**Table of density of states near the Fermi level and work function for a set of films with (001) faces that contain silver**

For this screening we calculated the density of states near the Fermi level and work function of 21 films with (001) faces that contain silver using PBE as implemented in VASP, and the results are collected in the table.

```
crystal            crystal structure                     film  DOS within 0.2 eV of the Fermi level (states/eV per atom)  work function (eV)
NiCu3Ag(001)                       –  11 Å, Ag at the surface                                                       0.48                4.18
CuAgSn(001)                   I4/mmm                   19.2 Å                                                       0.33                4.33
Al2Ag2Sn(001)                      –  10 Å, Sn at the surface                                                       0.34                4.11
Li2Ag5(001)                     C2/m                    8.6 Å                                                       0.35                3.04
AgAu4(001)                      Immm                    7.4 Å                                                       0.29                4.99
Cs2AgF4(001)                  I4/mmm                   22.2 Å                                                       0.46                4.22
Mg2CuAgAs2(001)                P-4m2                   19.9 Å                                                       0.08                3.47
CaAg(001)                       Cmcm                   11.7 Å                                                       0.70                3.11
InAg2(001)                         –   7 Å, Ag at the surface                                                       0.31                3.98
Ag(001)                          fcc                    6.2 Å                                                       0.36                4.32
ScAg2(001)                    I4/mmm                    4.5 Å                                                       0.83                4.18
Al6Cu4Ag2Pt3(001)                  –  13 Å, Ag at the surface                                                       0.32                3.69
Cu3AgPt(001)                       –  13 Å, Ag at the surface                                                       0.41                4.32
Ag2Te(001)                    P2_1/c                    3.9 Å                                                       0.10                4.06
Ni2Ag3(001)                        –  10 Å, Ni at the surface                                                       1.65                4.63
Cu2Ag3(001)                        –  10 Å, Cu at the surface                                                       0.28                4.30
AgAs2(001)                      Pnnm                    6.8 Å                                                       0.31                4.07
Ag2Mo3(001)                        –   8 Å, Ag at the surface                                                       0.89                4.39
Ag3Au2(001)                        –  10 Å, Au at the surface                                                       0.28                4.96
CdAg2(001)                      Immm                    9.0 Å                                                       0.28                4.19
Li2AgAu2(001)                      –   7 Å, Li at the surface                                                       0.28                2.90
```

There is no clear link between the density of states near the Fermi level and the work function in these results.